For 9 crystals that contain silicon, I calculated mean nearest-neighbour distance and density with PBEsol in VASP, and the table collects them.

```
crystal             mean nearest-neighbour distance (Å)  density (g/cm³)
Mg3Si2GeN6 (P31m)                                1.8023              3.5
Mg4SiGe2SnO12 (P1)                               1.8099              4.4
Co3NiSi8 (C2/m)                                  2.2940              5.1
NiPdSi2 (P2_1/m)                                 2.3314              6.9
V3Cr3Si2 (R32)                                   2.3404              6.4
Pt8SiGe3 (Pmm2)                                  2.4607             16.5
TiWSi2Ge2 (P4mm)                                 2.6585              8.3
SiSn2Pb (Pmm2)                                   2.7024              6.1
Hf2ZnSi (P4/mmm)                                 2.8152             10.9
```

The largest mean nearest-neighbour distance in the table belongs to Hf2ZnSi at 2.8152 Å, and the smallest to Mg3Si2GeN6 at 1.8023 Å. There is a tendency for density and mean nearest-neighbour distance to rise together: where the density is higher, the mean nearest-neighbour distance is usually larger too. Not every crystal follows the trend. For NiPdSi2 the density is 6.9 g/cm³, higher than the 6.1 g/cm³ of SiSn2Pb, and still its mean nearest-neighbour distance (2.3314 Å) is smaller than that of SiSn2Pb (2.7024 Å).